Comparing sheets that contain selenium by mean nearest-neighbour distance, band gap and electron affinity

Below are 8 sheets that contain selenium with their mean nearest-neighbour distance, band gap and electron affinity, as calculated in VASP with optB86b-vdW.

```
crystal                          form  mean nearest-neighbour distance (Å)  band gap (eV)  electron affinity (eV)
Sc2Te2Se                 single layer                                2.827            0.2                   5.091
InBiTeSe2                single layer                                2.888            0.4                   5.014
BiSbTeSe2                single layer                                2.913            0.9                   4.880
InSe       parallel, Se over a hollow                                2.668            1.0                   4.824
WMoSe4                   single layer                                2.537            1.5                   3.874
WSe2                         2 layers                                2.544            1.3                   3.850
SnSe                         2 layers                                2.743            0.8                   3.688
GeSe                     single layer                                2.547            1.1                   3.509
```

On the whole, the band gap and the mean nearest-neighbour distance move in opposite directions: a larger band gap tends to come with a smaller mean nearest-neighbour distance. BiSbTeSe2 and Sc2Te2Se go the other way. Although the band gap of BiSbTeSe2 (0.9 eV) is larger than that of Sc2Te2Se (0.2 eV), the mean nearest-neighbour distance of BiSbTeSe2 (2.913 Å) is larger than that of Sc2Te2Se (2.827 Å). The mean nearest-neighbour distance ranges from 2.537 Å for WMoSe4 up to 2.913 Å for BiSbTeSe2.